## Results for single layers: energy above the bulk and density of states near the Fermi level

The energy above the bulk and density of states near the Fermi level of 18 single layers were computed in VASP 6.6.1 at the rVV10 level and are listed here.

| crystal | energy above the bulk (J/m²) | DOS within 0.2 eV of the Fermi level (states/eV per atom) |
|---|---|---|
| TaNbPdSe6 | 0.4 | 0.156 |
| Si6GeSn2PbC6 | 0.4 | 0.163 |
| B2TeC | 0.6 | 0.195 |
| MnPSe3 | 0.3 | 0.250 |
| CoSBr | 0.4 | 0.327 |
| Mn2SbPSe6 | 0.4 | 0.338 |
| NiPS4 | 0.4 | 0.374 |
| MgSiTe3 | 0.4 | 0.448 |
| CrCuBr4 | 0.3 | 0.584 |
| CrTe2 | 0.6 | 0.621 |
| VNi3Te8 | 0.6 | 0.631 |
| NbWTe4 | 0.5 | 0.674 |
| Zr2TiWTe8 | 0.5 | 0.675 |
| MnFePBr | 0.5 | 0.744 |
| FeClO | 0.3 | 0.974 |
| FeBr2 | 0.3 | 1.004 |
| FeI2 | 0.3 | 1.139 |
| CoPd5I2 | 0.5 | 1.186 |

CoPd5I2 has the highest density of states near the Fermi level, 1.186 states/eV per atom, while TaNbPdSe6 has the lowest, 0.156 states/eV per atom. Across the table, the density of states near the Fermi level says little about the energy above the bulk. Of the crystals listed, 4 contain iron. Their mean density of states near the Fermi level is 0.965 states/eV per atom, while that of the others is 0.473 states/eV per atom.